We ran HSE06 calculations in VASP 6.6.1 on 6 crystals of space group P-43m that contain arsenic and collected their lattice parameter a, band gap and density in the table below. Keep in mind that the mean atomic mass is fixed by the formula and is not an output of the calculations.

| crystal | a (Å) | band gap (eV) | mean atomic mass (u) | density (g/cm³) |
|---|---|---|---|---|
| Ga3InAs4 | 5.7867 | 0.9 | 77.96 | 5.345 |
| B4As3N | 4.4981 | 1.0 | 35.25 | 5.145 |
| Ga4BiAs3 | 5.8344 | 0.3 | 89.08 | 5.958 |
| Ga4As3P | 5.6218 | 1.7 | 66.83 | 4.997 |
| B4AsN3 | 3.9382 | 1.6 | 20.02 | 4.355 |
| Ga4SbAs3 | 5.7924 | 0.8 | 78.18 | 5.344 |

The band gap ranges from 0.3 eV for Ga4BiAs3 up to 1.7 eV for Ga4As3P. If you sort by band gap, you will see the density fall as the band gap rises for most of the crystals, though not for every one. For Ga3InAs4 and Ga4SbAs3 the rule breaks down. The band gap is 0.9 eV for Ga3InAs4 and 0.8 eV for Ga4SbAs3, while the density is 5.345 g/cm³ for Ga3InAs4 and 5.344 g/cm³ for Ga4SbAs3, so the density of Ga3InAs4 is higher.